For 9 crystals of space group P-3m1 that contain nickel I calculated the c-axis Drude plasma energy, basal-plane product of resistivity and mean free path and bulk modulus with PBEsol in VASP 6.6.1. The results are in the table that follows.

```
crystal   c-axis Drude plasma energy (eV)  basal-plane product of resistivity and mean free path (×10⁻¹⁶ Ω m²)  bulk modulus (GPa)
ScAl3Ni2                             4.96                                                               11.346                 121
NiPd                                 5.53                                                                5.324                 207
Sc2Al3Ni                             4.91                                                               36.629                  95
Ni2Ge3                               6.21                                                               10.886                 129
NiRh2                                7.40                                                                3.986                 267
Al3FeNi2                             4.37                                                               10.132                 179
Al3Ni2                               4.58                                                               11.525                 143
Al3Ni2Rh                             6.37                                                                8.316                 184
NiRu2                                6.20                                                                3.861                 291
```

The bulk modulus ranges from 95 GPa for Sc2Al3Ni to 291 GPa for NiRu2. In general, a larger basal-plane product of resistivity and mean free path goes with a lower bulk modulus in this set, with some exceptions. An example against the trend: Al3Ni2 has a larger basal-plane product of resistivity and mean free path than ScAl3Ni2, 11.525 ×10⁻¹⁶ Ω m² compared with 11.346 ×10⁻¹⁶ Ω m², and still a higher bulk modulus, 143 GPa compared with 121 GPa. Averaged over the 5 crystals that contain aluminium, the bulk modulus is 144 GPa, against 224 GPa for the rest.